Computed effective hole mass and volume per atom of crystals of space group P6_3mc

Listed here are 10 crystals of space group P6_3mc, each with its effective hole mass and volume per atom as calculated in the unnamed plane-wave code at the r2SCAN level.

| crystal | hole mass (mₑ) | volume per atom (Å³) |
|---|---|---|
| KGeSb | 0.3 | 32.149 |
| LaTeF | 0.9 | 28.216 |
| AlGaInP3 | 0.3 | 22.128 |
| ZnSe | 0.3 | 22.738 |
| TiC | 0.3 | 11.139 |
| SiC | 0.6 | 10.332 |
| BiTeF | 0.5 | 27.951 |
| ZnS | 0.4 | 19.569 |
| YInCO | 0.5 | 15.677 |
| HfSiC2 | 0.5 | 13.124 |

In this table the effective hole mass and the volume per atom show no clear relation to each other. KGeSb shows the largest volume per atom in this set, 32.149 Å³, and SiC the smallest, 10.332 Å³. The 4 crystals that contain carbon have a mean volume per atom of 12.568 Å³, while the others average 25.459 Å³.